For this numerical experiment the density, bulk modulus, formation energy and minimum optical phonon frequency of 9 crystals of space group P4/mmm were calculated with PBEsol, using the unnamed code, and the results are collected in the following table.

| crystal | density (g/cm³) | bulk modulus (GPa) | formation energy (eV/atom) | min. optical phonon at Γ (cm⁻¹) |
|---|---|---|---|---|
| CuRu3 | 11.74 | 280.2 | 0.24 | 144.7 |
| Al7Sn | 3.62 | 69.0 | 0.07 | 82.8 |
| ZrAg5 | 10.03 | 116.6 | -0.03 | 66.1 |
| Ti2TaBi | 10.98 | 132.6 | -0.14 | 102.1 |
| Ta2Al5Cu | 7.57 | 141.2 | -0.20 | 38.6 |
| CaGe3Se2S2 | 4.66 | 65.4 | -0.68 | -138.8 |
| MgZr2P3Cl | 3.97 | 95.4 | -1.07 | 57.8 |
| NaLaSn2O6 | 6.24 | 159.8 | -2.15 | -72.2 |
| LaYAl2O6 | 6.07 | 210.2 | -3.34 | -79.0 |

A general tendency emerges from the data, in that a higher minimum optical phonon frequency is usually found in crystals with a higher formation energy. Not all crystals follow the trend, as CaGe3Se2S2 and NaLaSn2O6 show. The formation energy is higher for CaGe3Se2S2 (-0.68 eV/atom versus -2.15 eV/atom), but the minimum optical phonon frequency of CaGe3Se2S2, -138.8 cm⁻¹, is lower than that of NaLaSn2O6, -72.2 cm⁻¹. The calculated minimum optical phonon frequency reaches its largest value for CuRu3, namely 144.7 cm⁻¹, and its smallest for CaGe3Se2S2, namely -138.8 cm⁻¹. Negative numbers in the following table of phonon frequencies represent imaginary frequencies. Their presence means that the structure is not stable in the form considered here. Whether every one of these crystals can be made is not something these calculations reveal, and some of them exist only on paper.